Below are outward shift of the neighbours, defect formation energy and maximum shift of a host atom for 10 silicon vacancies. All values come from SevenNet-0 calculations run in SevenNet.

```
crystal    crystal structure                                                defect  mean outward shift of neighbours (Å)  defect formation energy (eV)  max. shift of a host atom (Å)
PdPt3Si4                  Pm            Si vacancy (site 1 of 4), cell of 31 atoms                                 0.041                           0.6                           0.15
YPt2Si2               P4/nmm            Si vacancy (4-fold site), cell of 29 atoms                                 0.057                           1.1                           0.09
Si6GeC5                   Cm            Si vacancy (site 4 of 6), cell of 23 atoms                                 0.139                           1.1                           0.41
Ni3PdSi4                  Pm            Si vacancy (site 2 of 4), cell of 31 atoms                                 0.001                           1.2                           0.23
ZrSi2                   Cmcm  Si vacancy (next to 4 Si and 4 Zr), cell of 53 atoms                                 0.040                           1.6                           0.10
LaSi                    Pnma                          Si vacancy, cell of 31 atoms                                 0.070                           1.6                           0.11
Si                     I-43m            Si vacancy (site 3 of 4), cell of 45 atoms                                -0.221                           2.0                           0.25
Si3H                       –     Si vacancy (site 2 of 3), sheet, cell of 31 atoms                                -0.575                           2.2                           1.63
SiO2                P4_2/mnm                          Si vacancy, cell of 23 atoms                                 0.120                           6.8                           0.16
HfSi4GeN8                I-4                          Si vacancy, cell of 27 atoms                                 0.187                           9.7                           0.64
```

The largest outward shift of the neighbours belongs to the Si vacancy in HfSi4GeN8 with 0.187 Å, the smallest outward shift of the neighbours to the Si vacancy in Si3H with -0.575 Å. Defect formation energy and outward shift of the neighbours do not appear to be linked in any clear way here. All defects are treated as neutral. Their energies refer to exchange of atoms with the pure elements.